**Comparing crystals that contain tellurium by minimum direct gaps**

Using DD-RSH-CAM in VASP, we calculated the minimum direct gaps of 10 crystals that contain tellurium, and the results are collected in the table below. Each structure had first been relaxed with r2SCAN+D3(BJ), a separate method from that used for the calculations themselves. The mean atomic mass in the table is not a calculated result, but follows directly from each formula.

```
crystal    structure  mean atomic mass (u)  minimum direct gap (eV)
Te2C            Pbcn                    89                      1.7
PTeH2C8F3        P-1                    21                      2.5
Te2C            R-3c                    89                      2.1
Te2C            Pnma                    89                      1.9
SbTeI           P3m1                   125                      1.2
BeTe           P-3m1                    68                      3.6
AsTeI           P3m1                   110                      1.5
BiTeI           P3m1                   154                      1.8
WTeS             R3m                   114                      1.9
TeCO             R3m                    52                      5.4
```

Of all the crystals here, TeCO has the largest minimum direct gap, at 5.4 eV, and SbTeI the smallest minimum direct gap, at 1.2 eV. As a loose trend, the mean atomic mass is lower in those crystals whose minimum direct gap is larger.

The comparison of WTeS with Te2C (Pbcn) goes against the trend. With 1.9 eV to 1.7 eV, WTeS has the larger minimum direct gap, but with 114 u to 89 u, its mean atomic mass is the higher of the two. A further exception comes from BiTeI and AsTeI. The minimum direct gap of BiTeI is larger, 1.8 eV compared with 1.5 eV, but its mean atomic mass of 154 u is higher than the 110 u found for AsTeI. A mean minimum direct gap of 1.5 eV for the 3 crystals that contain iodine compares with 2.7 eV for all the others.